Below are work function and density of states near the Fermi level of 13 films that contain zirconium, calculated with PBE using VASP 6.6.1. All structures had been relaxed with PBEsol before these runs.

| crystal | crystal structure | film | work function (eV) | DOS within 0.2 eV of the Fermi level (states/eV per atom) |
|---|---|---|---|---|
| ZrTiC2(010) | Pmmn | 9.0 Å | 4.08 | 0.16 |
| Zr3CN2(001) | I4/mmm | 13.8 Å | 2.42 | 0.27 |
| ZrHf2C3(001) | Immm | 19.6 Å | 3.55 | 0.27 |
| Zr2AlN3(001) | I4/mmm | 20.0 Å | 2.42 | 0.30 |
| ZrCrN2(110) | P4/mmm | 8.8 Å | 2.82 | 0.33 |
| ZrTa2C3(10-10) | P-3m1 | 8.3 Å | 4.44 | 0.34 |
| ZrAgGe(001) | I4/mmm | 7.2 Å | 3.79 | 0.37 |
| ZrHfN2(001) | I4_1/amd | 6.8 Å | 2.18 | 0.37 |
| ZrTiVN3(11-20) | P3m1 | 9.1 Å | 2.99 | 0.51 |
| Zr2HfAl3Ni3(010) | Amm2 | 17.7 Å | 3.69 | 0.59 |
| ZrMoP2(11-20) | P-6m2 | 9.9 Å | 3.92 | 0.62 |
| ZrTiSi2(010) | Pmc2_1 | 15.4 Å | 3.73 | 0.63 |
| Zr2N(100) | rutile | 13.4 Å | 3.29 | 0.80 |

The density of states near the Fermi level ranges from 0.16 states/eV per atom for ZrTiC2(010) to 0.80 states/eV per atom for Zr2N(100). There is no clear relation between the work function and the density of states near the Fermi level in this table. ZrAgGe(001) and ZrTiSi2(010) have nearly the same work function (3.79 eV, 3.73 eV) but clearly different density of states near the Fermi level: 0.37 states/eV per atom vs 0.63 states/eV per atom.